Crystals that contain magnesium: elastic constant C33, elastic constant C12 and Drude plasma energy

For 11 crystals that contain magnesium, the elastic constant C33, elastic constant C12 and Drude plasma energy were calculated in the unnamed code with PBEsol. The results are tabulated here.

```
crystal   structure  C33 (GPa)  C12 (GPa)  Drude plasma energy (eV)
BaMgGa       P4/nmm       33.9       12.6                     2.990
SrMgGe        P-6m2       40.0       29.4                     1.984
SrMgSi        P-6m2       41.0       31.3                     2.085
SrMg2Si2      P-3m1       50.3       43.4                     4.204
Mg3In2         R-3m       72.1       35.7                     8.666
MgZr2Ti      P4/mmm       95.2       34.0                     3.736
Y3Mg2In       P-3m1      120.0       31.2                     2.589
Y3Mg2Al       P-3m1      120.6       30.1                     3.016
Y3Mg2Sn       P-3m1      121.4       34.0                     2.489
MgTiPt2      P4/mmm      247.0       90.6                     4.999
MgPt2W       P4/mmm      283.5       47.9                     5.972
```

In most cases, the Drude plasma energy is higher where the elastic constant C12 is higher. One case against the trend: for SrMgSi the elastic constant C12 is 31.3 GPa and the Drude plasma energy is 2.085 eV, for BaMgGa the elastic constant C12 is 12.6 GPa and the Drude plasma energy is 2.990 eV. The higher elastic constant C12 here comes with the lower Drude plasma energy. The same holds for Y3Mg2Sn against Y3Mg2Al: elastic constant C12 34.0 GPa against 30.1 GPa, hence higher for Y3Mg2Sn, while the Drude plasma energy of Y3Mg2Sn (2.489 eV) is lower than the 3.016 eV of Y3Mg2Al. Range of the Drude plasma energy: from 1.984 eV for SrMgGe to 8.666 eV for Mg3In2.